### How crystals of space group C2/m compare in band gap and effective electron mass

For 7 crystals of space group C2/m, the band gap and effective electron mass were calculated with HSE06 in the unnamed code, and the table gathers the results.

```
crystal    band gap (eV)  electron mass (mₑ)
La2ScInO6            5.7                 1.0
Y2ScAlO6             5.9                 0.9
La2ScGaO6            5.6                 0.8
La2ScAlO6            5.5                 0.7
Lu2ScAlO6            5.6                 0.5
ScAlGa2O6            3.6                 0.4
ScAlIn2O6            3.2                 0.3
```

ScAlIn2O6 has the smallest band gap in the set, 3.2 eV, while that of Y2ScAlO6 is the largest, at 5.9 eV. A larger effective electron mass generally goes with a larger band gap here, although individual crystals may not follow it. La2ScInO6 and Y2ScAlO6 do not fit the pattern. The effective electron mass of La2ScInO6, 1.0 mₑ, is larger than that of Y2ScAlO6, 0.9 mₑ, but its band gap is smaller: 5.7 eV versus 5.9 eV. Replacing one element, step by step, by the one below it in the same group raises the band gap throughout: La2ScAlO6 5.5 eV, La2ScGaO6 5.6 eV, La2ScInO6 5.7 eV. Among the 3 crystals that contain lanthanum, the mean band gap is 5.6 eV, compared with 4.6 eV among the others.